**Computed formation energy, entropy at 298 K and Young's modulus for crystals that contain zinc**

All values in the table were calculated with PBEsol in VASP and give the formation energy, entropy at 298 K and Young's modulus of 12 crystals that contain zinc.

| crystal | formation energy (eV/atom) | entropy at 298 K (J/(K·mol of atoms)) | Young's modulus (GPa) |
|---|---|---|---|
| ZnPt6Sn (Fm-3m) | −0.3655 | 41.02 | 214 |
| ZnO (rock salt) | −1.3788 | 24.14 | 185 |
| ScZn (CsCl type) | −0.3842 | 35.61 | 120 |
| MgZnF4 (I4_1md) | −2.9334 | 22.06 | 112 |
| SrCa3Zn2N4 (Amm2) | −0.7477 | 24.80 | 111 |
| ZnSnP2 (I-42d) | −0.1835 | 29.91 | 103 |
| Sr2ZnN2 (I4/mmm) | −0.6605 | 28.34 | 96 |
| ZnCdO2 (R3m) | −1.2012 | 26.19 | 68 |
| ZnHgS2 (R3m) | −0.4583 | 36.53 | 60 |
| ZnIn2Se4 (I-4) | −0.5602 | 39.96 | 48 |
| ZnGaInTe4 (I-4) | −0.3226 | 43.82 | 47 |
| HgZnTe2 (R3m) | −0.2522 | 46.99 | 47 |

Of all entries, HgZnTe2 has the highest entropy at 298 K and MgZnF4 the lowest entropy at 298 K, with 46.99 J/(K·mol of atoms) and 22.06 J/(K·mol of atoms). As a tendency, a higher formation energy is found together with a higher entropy at 298 K. ZnPt6Sn runs against this tendency: its entropy at 298 K is higher than that of ZnSnP2 (41.02 J/(K·mol of atoms) vs. 29.91 J/(K·mol of atoms)), but its formation energy is lower (−0.3655 eV/atom vs. −0.1835 eV/atom).